Each row of the table is one of 10 crystals of three elements. The columns give the elastic constant C33, shear modulus and elastic constant C13. All entries were obtained with CHGNet 0.3.0 in the chgnet package.

| crystal | structure | C33 (GPa) | shear modulus (GPa) | C13 (GPa) |
|---|---|---|---|---|
| HfGeO4 | R-3m | 216 | 59 | 234 |
| CdCuO2 | P4/mmm | 182 | 36 | 104 |
| Mn3SeO6 | R-3 | 160 | 40 | 101 |
| Ga2BAs3 | P3m1 | 124 | 16 | 70 |
| ZnGeP2 | I-42d | 58 | 9 | 52 |
| KSbO3 | R-3 | 89 | 27 | 43 |
| Re2MoO9 | P4/mmm | 472 | 96 | 41 |
| SrCdO2 | P4/mmm | 113 | 28 | 31 |
| CrReO6 | P4/mmm | 319 | 80 | 26 |
| Cs2SnF6 | P-3m1 | 28 | 7 | 14 |

Where the shear modulus is higher, the elastic constant C33 is mostly higher too. Mn3SeO6 and CdCuO2 go against this tendency. Mn3SeO6 has the higher shear modulus, 40 GPa against 36 GPa. Yet its elastic constant C33 is lower, 160 GPa against 182 GPa. Taken together, the 7 crystals that contain oxygen average 52 GPa in shear modulus. The remaining crystals average 11 GPa.